**Crystals of two elements: density of states near the Fermi level, shear modulus and bulk modulus**

We calculated the density of states near the Fermi level, shear modulus and bulk modulus of 9 crystals of two elements. The method was WC. The program was SIESTA. The results are collected in the table below. The mean atomic mass is not a calculated result. It follows directly from the chemical formula.

```
crystal	structure	DOS within 0.2 eV of the Fermi level (states/eV per atom)	shear modulus (GPa)	bulk modulus (GPa)	mean atomic mass (u)
Li2Lu	cubic Laves	0.8	15	29	62.95
Ti2Pt	antifluorite	1.0	22	148	96.94
Ag3Sn	Cu3Au type	0.3	27	102	110.58
LaS	rock salt	0.6	45	91	85.48
TiCu3	Fm-3m	0.7	55	169	59.63
NbW	CsCl type	0.6	87	253	138.37
VH2	fluorite	0.5	101	195	17.65
Pt3Ru	Cu3Au type	1.5	119	306	171.58
MoSi2	I4/mmm	0.1	186	211	50.71
```

Let us start with the bulk modulus. Pt3Ru has the highest bulk modulus in the table, at 306 GPa. Li2Lu has the lowest, at 29 GPa. The shear modulus and the bulk modulus tend to move together. Where the shear modulus is higher, the bulk modulus is usually higher too. A few crystals may not follow this. Take LaS and Ti2Pt as a counterexample. Their shear modulus values are 45 GPa and 22 GPa. Their bulk modulus values are 91 GPa and 148 GPa. So LaS has the higher shear modulus, but its bulk modulus is lower.